This table collects calculated values of formation energy, density, volume per atom and band gap for 6 crystals of space group Cmm2. The calculations used PBEsol as implemented in ABINIT 10.8.3.

```
crystal        formation energy (eV/atom)  density (g/cm³)  volume per atom (Å³)  band gap (eV)
TaWMo2                            -0.0685             14.5                  16.0          0.000
TaNbMo2                           -0.0685             11.8                  16.4          0.000
TiTaMo2                           -0.0381             10.9                  16.1          0.000
Si2GeSnO8                         -2.1752              5.6                   9.2          2.417
Cs3Rb3I2BrCl3                     -1.8365              4.1                  36.6          3.790
Cs3Rb3IBr2Cl3                     -1.8730              4.1                  35.3          4.066
```

A mean band gap of 0.000 eV holds for the 3 crystals that contain molybdenum. The rest have a mean of 3.424 eV. The density and the band gap broadly run in opposite directions.